In VASP 6.6.1, with LDA, the effective electron mass and minimum direct gap were calculated for 18 crystals that contain silicon, and the table reports the results. Relaxation of the crystal structures had been done beforehand with PBE. Mean atomic masses in the table follow directly from the formulas and are not results of the calculations.

```
crystal       structure  electron mass (mₑ)  mean atomic mass (u)  minimum direct gap (eV)
Sc2ZrSiO7        Cmc2_1                3.42                 29.20                     2.22
ZrHfSi2O8          Cmm2                1.79                 37.82                     2.73
ZrSiN2O              Cm                1.12                 32.66                     2.62
TiSi3C4            P3m1                0.99                 22.52                     1.28
HfSiGeO6             P2                0.65                 41.69                     4.17
Si2SnO6            C222                0.63                 30.10                     3.00
ZrSi2O6            C222                0.61                 27.04                     5.02
SiO2             I4/mmm                0.60                 20.03                     5.24
SnSiO4           C222_1                0.55                 35.13                     2.81
SiGeSnO6             P2                0.47                 35.05                     2.61
MgSiO3              R3c                0.43                 20.08                     4.98
Al2SiO5            Pnma                0.41                 20.26                     4.96
HfSi2SnO8         I-4m2                0.41                 40.11                     2.52
Si3N4             Fd-3m                0.38                 20.04                     3.25
Si3SnO8            Immm                0.34                 27.58                     3.24
VCoSi      half-Heusler                0.33                 45.99                     0.94
Mg2SiSnN4           I-4                0.26                 31.43                     2.31
SiSn3O8            Immm                0.21                 42.68                     1.17
```

Among these crystals, Sc2ZrSiO7 has the largest effective electron mass, at 3.42 mₑ, while SiSn3O8 has the smallest, at 0.21 mₑ. For these crystals, knowing the minimum direct gap says little about the effective electron mass. Of the entries, 4 contain zirconium, and their mean effective electron mass is 1.74 mₑ, compared with 0.48 mₑ for the remaining crystals.